## Table of band gap and mean nearest-neighbour distance for films that contain mercury

PBE calculations in GPAW 26.7.0 supply the band gap and mean nearest-neighbour distance for the 18 films that contain mercury of this table.

| crystal | crystal structure | film | band gap (eV) | mean nearest-neighbour distance (Å) |
|---|---|---|---|---|
| CdHgTeSe(11-20) | R3m | 6.8 Å | 1.07 | 2.6987 |
| SrLu2Hg3(110) | – | 8 Å, Lu at the surface | 0.00 | 3.2453 |
| HgTe(110) | – | 7 Å, Te at the surface | 0.75 | 2.8246 |
| HgAs2O6(11-20) | P-31m | 5.0 Å | 2.55 | 1.8092 |
| Li6Ga2InHg(11-20) | – | 9 Å, Hg at the surface | 0.00 | 2.7325 |
| HgCdTe2(11-20) | R3m | 9.4 Å | 0.95 | 2.8069 |
| MgHg2Te2Se(100) | I-4m2 | 6.9 Å | 0.88 | 2.7375 |
| Mn2GaHg(101) | – | 9 Å, Hg at the surface | 0.00 | 2.6410 |
| Au2HgPt3(110) | – | 12 Å, Hg at the surface | 0.00 | 2.8224 |
| Cu2HgI4(101) | I-42m | 11.1 Å | 0.99 | 2.6117 |
| Ba2SrHg3(110) | – | 8 Å, Ba at the surface | 0.00 | 3.4163 |
| Na3Au2Hg(001) | – | 8 Å, Au at the surface | 0.00 | 3.0372 |
| CdHgSeS(11-20) | – | 9 Å, S at the surface | 1.16 | 2.5397 |
| InHg(11-20) | R-3m | 11.1 Å | 0.00 | 3.0869 |
| In2AgHg(11-20) | – | 7 Å, Ag at the surface | 0.00 | 2.9047 |
| ZnHgSe2(10-10) | P6_3mc | 3.7 Å | 1.10 | 2.4637 |
| Hg2SeS(11-20) | P3m1 | 6.5 Å | 1.20 | 2.5574 |
| ZnHgTeSe(11-20) | R3m | 6.6 Å | 1.16 | 2.5713 |

The band gap mostly falls as the mean nearest-neighbour distance rises across the table. Compared with Mn2GaHg(101), HgTe(110) has the larger mean nearest-neighbour distance (2.8246 Å against 2.6410 Å) and still the larger band gap (0.75 eV against 0.00 eV). The mean nearest-neighbour distance ranges from 1.8092 Å for HgAs2O6(11-20) to 3.4163 Å for Ba2SrHg3(110). With almost equal mean nearest-neighbour distance, 2.6987 Å for CdHgTeSe(11-20) and 2.7325 Å for Li6Ga2InHg(11-20), the two differ clearly in band gap: 1.07 eV against 0.00 eV.